# The basal-plane phonon-limited resistivity at 300 K and lattice parameter a of crystals of space group P-31m that contain carbon

The table below lists the basal-plane phonon-limited resistivity at 300 K and lattice parameter a of 7 crystals of space group P-31m that contain carbon, which we calculate with r2SCAN in the unnamed code.

```
crystal  basal-plane phonon-limited resistivity at 300 K (μΩ cm)  a (Å)
Nb2C                                                          42   5.43
Ta2C                                                          36   5.40
Nb6CN2                                                        28   5.34
Ta6CN2                                                        35   5.33
W2C                                                           48   5.22
Mo2C                                                          48   5.22
V6CN2                                                         35   4.92
```

The series V6CN2 35 μΩ cm, Nb6CN2 28 μΩ cm, Ta6CN2 35 μΩ cm differs only in one element, taken from successive rows of one group, and the basal-plane phonon-limited resistivity at 300 K does not follow a single direction. In this table, the basal-plane phonon-limited resistivity at 300 K does not follow the lattice parameter a in any clear way. The mean basal-plane phonon-limited resistivity at 300 K is 33 μΩ cm among the 3 crystals that contain nitrogen and 44 μΩ cm among the others.